Listed below are 6 point defects in crystals that contain oxygen together with their change in volume per atom and maximum atomic spin moment. These quantities were computed at the r2SCAN level, and GPAW 26.7.0 was used for all calculations.

\begin{tabular}{lrrrr}
\hline
crystal & crystal structure & defect & change in volume (\%) & max. spin moment of an atom (μB) \\
\hline
ScTaPb2O6 & Pmm2 & 16.7\% Cl & 24.317 & 0.11 \\
MgSiO3 & R3c & F-doped, cell of 40 atoms & 4.015 & 0.36 \\
NbAlO4 & Cmmm & Mo-doped, +2\% biaxial strain in the (001) plane, cell of 24 atoms & -0.836 & 0.70 \\
SiO2 & rutile & 6.25\% H & 2.025 & 0.23 \\
Ta2O5 & C2/m & 25\% Sn & 13.221 & 0.34 \\
TiGeO4 & I4\_1/a & Nb-doped, cell of 24 atoms & 1.363 & 0.36 \\
\hline
\end{tabular}

Crystals with a larger change in volume per atom tend to have a smaller maximum atomic spin moment. An exception is found for F-doped MgSiO3 and SiO2 with 6.25% H. The change in volume per atom of F-doped MgSiO3 is larger (4.015 % against 2.025 %), yet its maximum atomic spin moment is larger (0.36 μB against 0.23 μB). The smallest maximum atomic spin moment is obtained for ScTaPb2O6 with 16.7% Cl, with 0.11 μB, and the largest for Mo-doped NbAlO4, with 0.70 μB.